**Calculated lattice parameter a and longitudinal speed of sound for crystals of space group P4/mmm**

This update covers 11 crystals of space group P4/mmm, with the lattice parameter a and longitudinal speed of sound of each calculated with optB88-vdW in SIESTA.

```
crystal    a (Å)  longitudinal speed of sound (km/s)
ZrTiN2    3.1567                                8.69
Mg3ZnO4   3.0226                                8.35
Y2PN      3.7672                                6.70
ZrHfN2    3.2378                                6.62
SrCuO2    3.9675                                6.03
SrZnO2    4.0870                                5.78
HfGeN2    3.2459                                5.61
La2PN     4.0542                                5.26
Rb2Sn2O5  4.0885                                4.66
Li2PbAsN  4.1999                                3.93
NaBi      3.4652                                2.73
```

None of the other crystals reaches the longitudinal speed of sound of ZrTiN2, which is 8.69 km/s, and none goes below that of NaBi, which is 2.73 km/s. As a rough rule here, the larger the lattice parameter a, the lower the longitudinal speed of sound. SrZnO2 and NaBi go against this. The lattice parameter a of SrZnO2 is larger (4.0870 Å versus 3.4652 Å), but its longitudinal speed of sound, 5.78 km/s, is higher than the 2.73 km/s of NaBi. Likewise, Y2PN has a larger lattice parameter a than HfGeN2 (3.7672 Å and 3.2459 Å), while its longitudinal speed of sound is higher, with 6.70 km/s for Y2PN and 5.61 km/s for HfGeN2.